Crystals that contain sulfur, computed maximum zone-centre phonon frequency without LO shift, band gap and minimum optical phonon frequency

Listed here are 8 crystals that contain sulfur together with their maximum zone-centre phonon frequency without LO shift, band gap and minimum optical phonon frequency, each calculated with r2SCAN+rVV10 in VASP 6.6.1.

| crystal | structure | max. phonon at Γ, no LO shift (cm⁻¹) | band gap (eV) | min. optical phonon at Γ (cm⁻¹) |
|---|---|---|---|---|
| WSnSe2S2 | P3m1 | 365.5 | 0.00 | 24 |
| GaInS2 | R3m | 330.9 | 1.45 | 61 |
| ZrS2 | CdI2 type | 329.0 | 1.17 | 164 |
| Ga4TeSe2S | P3m1 | 323.1 | 1.03 | 25 |
| HfSeS | P3m1 | 307.8 | 1.03 | 116 |
| Bi2S3 | R-3m | 269.3 | 0.97 | 41 |
| InSbTe2S | R3m | 204.2 | 0.49 | 33 |
| PbS | P4/nmm | 173.7 | 0.84 | 58 |

The band gap ranges from 0.00 eV for WSnSe2S2 to 1.45 eV for GaInS2. There is a general tendency for the minimum optical phonon frequency to be higher in crystals whose band gap is larger. Comparing Ga4TeSe2S with PbS gives a counterexample. The band gap is larger for Ga4TeSe2S (1.03 eV against 0.84 eV), while the minimum optical phonon frequency is lower (25 cm⁻¹ against 58 cm⁻¹).